Table of band gaps for crystals of space group R-3m that contain bismuth

Calculations with PW91, performed in FLEUR MaX-R8.1, yield the band gaps of the 6 crystals of space group R-3m that contain bismuth listed below. Before these calculations, the structures were relaxed with PBE. The column of mean atomic masses does not derive from the calculations. It follows from the composition given by the formula. Band gaps calculated with PW91 are usually smaller than measured ones.

| crystal | mean atomic mass (u) | band gap (eV) |
|---|---|---|
| Bi | 208.98 | 0.00 |
| TlBiTe2 | 167.14 | 0.41 |
| Pb4BiSb3O14 | 73.96 | 1.27 |
| KBiS2 | 78.05 | 1.43 |
| Sn4BiSb3O14 | 57.87 | 2.06 |
| SrAg4Bi2 | 133.87 | 0.00 |

A larger band gap goes, as a rule, with a lower mean atomic mass. A counterexample is provided by TlBiTe2 and SrAg4Bi2. The band gap is 0.41 eV for TlBiTe2 and 0.00 eV for SrAg4Bi2, so that of TlBiTe2 is larger. The mean atomic mass is 167.14 u for TlBiTe2 and 133.87 u for SrAg4Bi2, so that of TlBiTe2 is higher.